The band gap and density reported here for 8 crystals that contain tellurium are calculated values. I obtained them with PBEsol, as implemented in Quantum ESPRESSO, and list them in the table.

| crystal | structure | band gap (eV) | density (g/cm³) |
|---|---|---|---|
| Cd2Hg2TeSe2S | Pm | 0.00 | 6.7 |
| Mg3HgTe3Se | R3m | 0.76 | 4.8 |
| VTe | Cmcm | 0.00 | 7.2 |
| ZnCdCu4Ge2Te8 | C2 | 0.00 | 6.0 |
| CdHg3Te4 | R3m | 0.00 | 7.3 |
| MgMn3Te4 | P-43m | 0.19 | 4.6 |
| Ge6TeSe5 | C2/m | 0.00 | 6.0 |
| AsTe | NiAs type | 0.00 | 6.7 |

Of the crystals in the table, CdHg3Te4 has the highest density, 7.3 g/cm³, and MgMn3Te4 has the lowest, 4.6 g/cm³. The density and the band gap broadly run against each other in this table. A higher density usually comes with a smaller band gap. I find a departure from this tendency in Mg3HgTe3Se and MgMn3Te4. The density is 4.8 g/cm³ for Mg3HgTe3Se and 4.6 g/cm³ for MgMn3Te4, so it is higher for Mg3HgTe3Se, yet the band gap of Mg3HgTe3Se, 0.76 eV, is larger than the 0.19 eV of MgMn3Te4.